Calculated volume per atom, net spin moment per atom and formation energy of crystals that contain oxygen

For 13 crystals that contain oxygen I calculated the volume per atom, net spin moment per atom and formation energy with PBE+U, running the calculations in VASP 6.6.1. The table lists the results. Note on the mean atomic mass: it is derived from the formula, not from the calculations.

```json
[
  {"crystal": "CaCrSi2O7", "structure": "Cmcm", "volume per atom (Å³)": 12.6, "net moment per atom (μB)": 0.18, "formation energy (eV/atom)": -2.90, "mean atomic mass (u)": 23.66},
  {"crystal": "KMnSi2O6", "structure": "C2/c", "volume per atom (Å³)": 12.0, "net moment per atom (μB)": 0.40, "formation energy (eV/atom)": -2.75, "mean atomic mass (u)": 24.62},
  {"crystal": "K2NaV3O9", "structure": "Pm", "volume per atom (Å³)": 14.7, "net moment per atom (μB)": 0.00, "formation energy (eV/atom)": -2.35, "mean atomic mass (u)": 26.53},
  {"crystal": "Ca3Ti2VO9", "structure": "Cmcm", "volume per atom (Å³)": 11.8, "net moment per atom (μB)": 0.07, "formation energy (eV/atom)": -3.27, "mean atomic mass (u)": 27.39},
  {"crystal": "CsTi3VO9", "structure": "Pmn2_1", "volume per atom (Å³)": 13.1, "net moment per atom (μB)": 0.00, "formation energy (eV/atom)": -3.06, "mean atomic mass (u)": 33.67},
  {"crystal": "Mn5Fe2SbO12", "structure": "Cm", "volume per atom (Å³)": 10.9, "net moment per atom (μB)": 0.30, "formation energy (eV/atom)": -1.83, "mean atomic mass (u)": 35.01},
  {"crystal": "ZnCrCu2O4", "structure": "C222_1", "volume per atom (Å³)": 13.9, "net moment per atom (μB)": 0.25, "formation energy (eV/atom)": -1.32, "mean atomic mass (u)": 38.56},
  {"crystal": "Y2FeCoO6", "structure": "P2_1/c", "volume per atom (Å³)": 11.0, "net moment per atom (μB)": 0.50, "formation energy (eV/atom)": -2.77, "mean atomic mass (u)": 38.86},
  {"crystal": "Mn3Cr3Ag4O12", "structure": "F222", "volume per atom (Å³)": 12.1, "net moment per atom (μB)": 1.00, "formation energy (eV/atom)": -1.42, "mean atomic mass (u)": 42.92},
  {"crystal": "Cr7Ag6O14", "structure": "R-3", "volume per atom (Å³)": 12.0, "net moment per atom (μB)": 0.74, "formation energy (eV/atom)": -1.59, "mean atomic mass (u)": 45.75},
  {"crystal": "Ba2ScVO6", "structure": "Fm-3m", "volume per atom (Å³)": 13.4, "net moment per atom (μB)": 0.00, "formation energy (eV/atom)": -3.22, "mean atomic mass (u)": 46.66},
  {"crystal": "YFeRe2O8", "structure": "P2/c", "volume per atom (Å³)": 12.3, "net moment per atom (μB)": 0.25, "formation energy (eV/atom)": -2.31, "mean atomic mass (u)": 53.76},
  {"crystal": "FeAg6O4", "structure": "P6_3mc", "volume per atom (Å³)": 15.2, "net moment per atom (μB)": 0.00, "formation energy (eV/atom)": -0.42, "mean atomic mass (u)": 69.73}
]
```

Although KMnSi2O6 (12.0 Å³) and Mn3Cr3Ag4O12 (12.1 Å³) are close in volume per atom, their net spin moment per atom differs clearly, with 0.40 μB for KMnSi2O6 against 1.00 μB for Mn3Cr3Ag4O12. As a rule, the net spin moment per atom is smaller where the volume per atom is larger, though not in every case.

This does not hold for Mn3Cr3Ag4O12 and Mn5Fe2SbO12: Mn3Cr3Ag4O12 has the larger volume per atom of the two, 12.1 Å³ against 10.9 Å³, and still the larger net spin moment per atom, 1.00 μB against 0.30 μB. ZnCrCu2O4 is a further exception when compared with Ca3Ti2VO9. Its volume per atom of 13.9 Å³ is larger than the 11.8 Å³ of Ca3Ti2VO9, and still its net spin moment per atom of 0.25 μB is larger than the 0.07 μB of Ca3Ti2VO9. Averaged over the 3 crystals that contain silver, the net spin moment per atom is 0.58 μB. For the rest it is 0.20 μB.